**A table of elastic constant C44 and Debye temperature for crystals of four elements**

For each of 10 crystals of four elements, we calculated the elastic constant C44 and Debye temperature with MACE-MPA-0, using MACE 0.3.16, and the results are collected in the table below.

| crystal | structure | C44 (GPa) | elastic Debye temperature (K) |
|---|---|---|---|
| Mn2GaAgTe4 | I-42m | 18.4 | 166.9 |
| Zn2AlCuTe4 | I-42m | 29.0 | 216.5 |
| ScZn3InO6 | R3m | 42.0 | 421.6 |
| Co5Ru2Si2Ge2 | P3m1 | 44.6 | 360.1 |
| Sr2TiBiO6 | P4/mmm | 53.0 | 467.1 |
| MgZrB2O6 | R-3 | 59.7 | 668.3 |
| Ba2NbRuO6 | P4/mmm | 76.7 | 448.6 |
| LuScGa2O6 | P-3m1 | 112.6 | 511.5 |
| Co3Ni3CuPt | P-4m2 | 135.6 | 451.1 |
| ZrHfSnO6 | P3m1 | 167.1 | 512.4 |

At one end of the range is MgZrB2O6, whose Debye temperature is highest in the table at 668.3 K, and at the other end is Mn2GaAgTe4, whose Debye temperature is lowest, at 166.9 K. A higher Debye temperature and a higher elastic constant C44 tend to go together in these crystals, even if not every crystal fits the pattern.

One exception is worth pointing out: MgZrB2O6 has a higher Debye temperature than Co3Ni3CuPt (668.3 K against 451.1 K), but its elastic constant C44 is lower, 59.7 GPa compared with 135.6 GPa. Sr2TiBiO6 and Ba2NbRuO6 likewise do not follow this pattern. With 467.1 K, Sr2TiBiO6 has a higher Debye temperature than Ba2NbRuO6, which has 448.6 K, but the elastic constant C44 of Sr2TiBiO6 (53.0 GPa) is lower than that of Ba2NbRuO6 (76.7 GPa). The 6 crystals that contain oxygen have a mean Debye temperature of 504.9 K, while the rest average 298.7 K.